**Lattice parameter a, Poisson's ratio and Debye temperature of crystals with the fluorite structure that contain fluorine**

This table collects lattice parameter a, Poisson's ratio and Debye temperature for 6 crystals with the fluorite structure that contain fluorine, each calculated with PBEsol in Quantum ESPRESSO.

| crystal | a (Å) | Poisson's ratio | elastic Debye temperature (K) |
|---|---|---|---|
| HgF2 | 5.5459 | 0.435 | 171 |
| CdF2 | 5.3808 | 0.369 | 316 |
| PbF2 | 5.8974 | 0.357 | 227 |
| BaF2 | 6.1528 | 0.314 | 282 |
| SrF2 | 5.7573 | 0.294 | 372 |
| CaF2 | 5.4184 | 0.291 | 505 |

The Poisson's ratio is highest for HgF2 and lowest for CaF2, at 0.435 and 0.291 respectively. On the whole, Debye temperature runs against Poisson's ratio: where the Poisson's ratio is higher, the Debye temperature tends to be lower. CdF2 and PbF2 go against this: CdF2 has the higher Poisson's ratio of the two (0.369 against 0.357), yet its Debye temperature is higher, 316 K against 227 K. Along the series CaF2 0.291, SrF2 0.294, BaF2 0.314, where one element moves down its group, the Poisson's ratio rises at each step.